Maximum zone-centre phonon frequencies without LO shift of crystals of four elements

The table lists the maximum zone-centre phonon frequencies without LO shift of 8 crystals of four elements, calculated with PET-OMat-S in UPET 0.3.1. The formula alone fixes the mean atomic mass, so it is not a result of the calculations.

\begin{tabular}{lrr}
\hline
crystal & mean atomic mass (u) & max. phonon at Γ, no LO shift (cm⁻¹) \\
\hline
NaCdCuTe2 (P-4m2) & 91 & 223.8 \\
Ga3Fe3Co4Ni2 (P-3m1) & 61 & 257.6 \\
MgCd5Te4Se2 (P3m1) & 105 & 258.9 \\
Al2InSb2As (I-4m2) & 81 & 324.4 \\
ZnCd2NiF8 (Immm) & 42 & 468.6 \\
FeCuPt2F12 (P-1) & 46 & 557.2 \\
Ba2TaRuO6 (Fm-3m) & 65 & 738.4 \\
Li2NiP2O7 (Imma) & 21 & 1146.3 \\
\hline
\end{tabular}

The maximum zone-centre phonon frequency without LO shift mostly falls as the mean atomic mass rises: a higher mean atomic mass tends to mean a lower maximum zone-centre phonon frequency without LO shift. Al2InSb2As and Ga3Fe3Co4Ni2 run against this: Al2InSb2As has the higher mean atomic mass (81 u against 61 u), yet its maximum zone-centre phonon frequency without LO shift is higher (324.4 cm⁻¹ against 257.6 cm⁻¹). The maximum zone-centre phonon frequency without LO shift is highest for Li2NiP2O7 and lowest for NaCdCuTe2, at 1146.3 cm⁻¹ and 223.8 cm⁻¹. For the 3 crystals that contain cadmium, the mean maximum zone-centre phonon frequency without LO shift is 317.1 cm⁻¹. For the rest it is 604.8 cm⁻¹.